**Data on magnesium-doped crystals that contain platinum: distance to the site's neighbours and density of states near the Fermi level**

The distance to the site's neighbours and density of states near the Fermi level of the 6 magnesium-doped crystals that contain platinum in the following table are calculated values, obtained with PBEsol as implemented in the unnamed code.

```json
[
  {"crystal": "MnPt7", "crystal structure": "Fm-3m", "defect": "Mg-doped, cell of 32 atoms", "mean distance to neighbours (Å)": 2.7757, "DOS within 0.4 eV of the Fermi level (states/eV per atom)": 1.05},
  {"crystal": "In2Pt", "crystal structure": "antifluorite", "defect": "Mg-doped, cell of 24 atoms", "mean distance to neighbours (Å)": 2.7643, "DOS within 0.4 eV of the Fermi level (states/eV per atom)": 0.40},
  {"crystal": "AgPtBi2", "crystal structure": "P-3m1", "defect": "Mg-doped, cell of 36 atoms", "mean distance to neighbours (Å)": 2.8453, "DOS within 0.4 eV of the Fermi level (states/eV per atom)": 0.37},
  {"crystal": "Ti2PtIrSi4", "crystal structure": "Pm", "defect": "Mg-doped, cell of 32 atoms", "mean distance to neighbours (Å)": 2.6372, "DOS within 0.4 eV of the Fermi level (states/eV per atom)": 0.45},
  {"crystal": "ZnAgPt2", "crystal structure": "P4/mmm", "defect": "Mg-doped, cell of 32 atoms", "mean distance to neighbours (Å)": 2.7511, "DOS within 0.4 eV of the Fermi level (states/eV per atom)": 0.41},
  {"crystal": "Zn3Pt3Ge2", "crystal structure": "Pm", "defect": "Mg-doped, cell of 32 atoms", "mean distance to neighbours (Å)": 2.6934, "DOS within 0.4 eV of the Fermi level (states/eV per atom)": 0.32}
]
```

Within this set, knowing the density of states near the Fermi level of a crystal says little about its distance to the site's neighbours.